The following table gives defect formation energy, density of states near the Fermi level and outward shift of the neighbours for each of 12 silver vacancies, as calculated at the PBEsol level in the unnamed code.

```
crystal       crystal structure                                                                 defect  defect formation energy (eV)  DOS within 0.4 eV of the Fermi level (states/eV per atom)  mean outward shift of neighbours (Å)
ZrAg                     P4/nmm                                           Ag vacancy, cell of 31 atoms                         1.137                                                        0.6                                 -0.03
AgAu3                      C2/m                                           Ag vacancy, cell of 35 atoms                         0.688                                                        0.3                                 -0.04
Ca2In8Ag                 P4/mmm                                           Ag vacancy, cell of 43 atoms                         0.421                                                        0.4                                 -0.16
Ag4SnBi                   F-43m                                           Ag vacancy, cell of 23 atoms                         0.657                                                        0.3                                 -0.09
Ag2Te                    P2_1/c                             Ag vacancy (8-fold site), cell of 23 atoms                         0.135                                                        0.3                                 -0.03
Li4InAg2Bi                  R3m            Ag vacancy (next to 1 Bi, 3 In and 10 Li), cell of 31 atoms                         1.031                                                        0.3                                  0.00
Cu2Ag10Sn3Sb                 Pm                            Ag vacancy (site 6 of 10), cell of 31 atoms                         0.441                                                        0.3                                 -0.04
AlCoAg                     I4mm                                           Ag vacancy, cell of 26 atoms                         1.324                                                        0.7                                 -0.02
AgPt3                      Cmmm  Ag vacancy, +0.5% biaxial strain in the (110) plane, cell of 31 atoms                         1.224                                                        0.9                                 -0.07
CuAg5Sn2                   Pmm2                             Ag vacancy (site 1 of 3), cell of 31 atoms                         0.424                                                        0.3                                 -0.04
Ta2AgSb3                  P-4m2                                           Ag vacancy, cell of 23 atoms                         0.492                                                        0.6                                 -0.07
Nb3Ag                      P2/m                                           Ag vacancy, cell of 31 atoms                         2.415                                                        0.9                                 -0.04
```

The defect formation energy ranges from 0.135 eV for the Ag vacancy in Ag2Te to 2.415 eV for the Ag vacancy in Nb3Ag. When the crystals are compared pairwise, the one with the higher density of states near the Fermi level mostly has the higher defect formation energy too. Not every pair follows the rule. For the Ag vacancy in Ca2In8Ag the density of states near the Fermi level is 0.4 states/eV per atom and for the Ag vacancy in AgAu3 it is 0.3 states/eV per atom, yet the defect formation energy of the Ag vacancy in Ca2In8Ag (0.421 eV) is lower than that of the Ag vacancy in AgAu3 (0.688 eV).

The defect energies are for neutral defects, with atoms exchanged with the pure elements.